## Crystals of space group P3m1 and their calculated volume per atom and density

The table below lists the volume per atom and density of 9 crystals of space group P3m1, calculated with PBE+D3(BJ) in Quantum ESPRESSO. Unlike the other columns, the mean atomic mass is taken from the formula rather than from any calculation.

| crystal | volume per atom (Å³) | mean atomic mass (u) | density (g/cm³) |
|---|---|---|---|
| Bi5SbTe6 | 33.05 | 161.02 | 8.09 |
| Bi2SbTe3 | 32.74 | 153.75 | 7.80 |
| BiSbTe2 | 32.88 | 146.48 | 7.40 |
| SnBiBr | 33.30 | 135.86 | 6.77 |
| Ga4Tl4Se5S3 | 26.26 | 99.22 | 6.27 |
| ZnCdO2 | 14.21 | 52.45 | 6.13 |
| GePbP2 | 26.89 | 85.44 | 5.28 |
| Ga4In4Se7S | 26.55 | 82.69 | 5.17 |
| Zn2NCl | 16.43 | 45.05 | 4.55 |

On the whole, the mean atomic mass follows the volume per atom: where the volume per atom is larger, the mean atomic mass is usually higher too. Compare SnBiBr with Bi2SbTe3. The volume per atom is 33.30 Å³ for SnBiBr and 32.74 Å³ for Bi2SbTe3, so it is larger for SnBiBr, yet the mean atomic mass of SnBiBr, 135.86 u, is lower than the 153.75 u of Bi2SbTe3. ZnCdO2 shows the smallest volume per atom (14.21 Å³), and SnBiBr the largest (33.30 Å³). For the 4 crystals that contain bismuth, the volume per atom averages 32.99 Å³. The remaining crystals average 22.07 Å³.